### Crystals of space group I4/mmm: formation energy, mean nearest-neighbour distance, degree of spin polarisation near the Fermi level and Fermi velocity

Calculations with PBE in Quantum ESPRESSO provided the formation energy, mean nearest-neighbour distance, degree of spin polarisation near the Fermi level and Fermi velocity of 16 crystals of space group I4/mmm, which are summarized in the table below.

| crystal | formation energy (eV/atom) | mean nearest-neighbour distance (Å) | degree of spin polarisation (%) | mean Fermi velocity (×10⁵ m/s) |
|---|---|---|---|---|
| MnGaNi2 | -0.315 | 2.54 | 2.04 | 4.7 |
| TiAu3 | -0.297 | 2.86 | 8.28 | 3.5 |
| MnNi2 | 0.001 | 2.51 | 12.99 | 3.0 |
| Mn2Au | 0.155 | 2.71 | 13.67 | 4.3 |
| Co2Ir | 0.074 | 2.52 | 20.51 | 3.0 |
| FeCo2 | 0.015 | 2.46 | 57.17 | 3.9 |
| FeNi2 | -0.059 | 2.50 | 59.68 | 3.7 |
| Co2Pd | 0.042 | 2.50 | 64.17 | 3.6 |
| Co2Au | 0.159 | 2.51 | 68.29 | 3.5 |
| Fe2CoNi | -0.015 | 2.50 | 68.40 | 2.9 |
| FeNi3 | -0.079 | 2.50 | 68.97 | 2.4 |
| Ni3Cu | 0.032 | 2.50 | 70.48 | 2.1 |
| AlCo2Ni | -0.222 | 2.51 | 71.98 | 2.3 |
| Co2NiPt | -0.064 | 2.57 | 72.34 | 3.1 |
| InCo2Ni | 0.166 | 2.61 | 73.99 | 2.2 |
| Co3Cu | 0.125 | 2.51 | 74.83 | 2.5 |

The highest degree of spin polarisation near the Fermi level in the table belongs to Co3Cu, at 74.83 %, and the lowest to MnGaNi2, at 2.04 %. When the crystals are compared pairwise, the one with the higher Fermi velocity mostly has the lower degree of spin polarisation near the Fermi level. Against this trend, Co2Pd has a higher Fermi velocity than MnNi2 (3.6 ×10⁵ m/s versus 3.0 ×10⁵ m/s), and still the degree of spin polarisation near the Fermi level of Co2Pd is higher: 64.17 % against 12.99 %. If the table is split into the 3 crystals that contain manganese and the remainder, the mean degree of spin polarisation near the Fermi level is 9.57 % in the first group and 59.93 % in the second.